Table of densities of states near the Fermi level for crystals of space group P4mm

This table contains calculated values of densities of states near the Fermi level for 10 crystals of space group P4mm. The calculations used PBEsol and were carried out in GPAW. The crystal structures were relaxed beforehand with PBE. Mean atomic mass is listed for reference. It is determined by the formula and not by the calculations.

| crystal | DOS within 0.2 eV of the Fermi level (states/eV per atom) | mean atomic mass (u) |
|---|---|---|
| Li3Zn3Cu2 | 0.3 | 43.01 |
| CoPd3Si4 | 0.2 | 61.32 |
| NbCr2WN2 | 0.4 | 68.13 |
| Cr2WMoN2 | 0.5 | 68.63 |
| Hf2TiMoN4 | 0.5 | 69.60 |
| SrZrPd4Si4 | 0.5 | 71.69 |
| Zn2CdSbP | 0.4 | 79.18 |
| Hf2WMoN4 | 0.5 | 86.60 |
| TaAlCoRu | 0.6 | 91.98 |
| TaFeNiPt | 1.0 | 122.64 |

Crystals with a higher density of states near the Fermi level mostly have a higher mean atomic mass as well. Cr2WMoN2 and Zn2CdSbP deviate from this tendency. Cr2WMoN2 has the higher density of states near the Fermi level of the two (0.5 states/eV per atom against 0.4 states/eV per atom), yet its mean atomic mass is lower than that of Zn2CdSbP (68.63 u against 79.18 u). Of all entries, TaFeNiPt has the highest density of states near the Fermi level, 1.0 states/eV per atom, and CoPd3Si4 the lowest, 0.2 states/eV per atom. Whether each of these crystals can actually be made is not determined by such calculations. Some are known only on paper.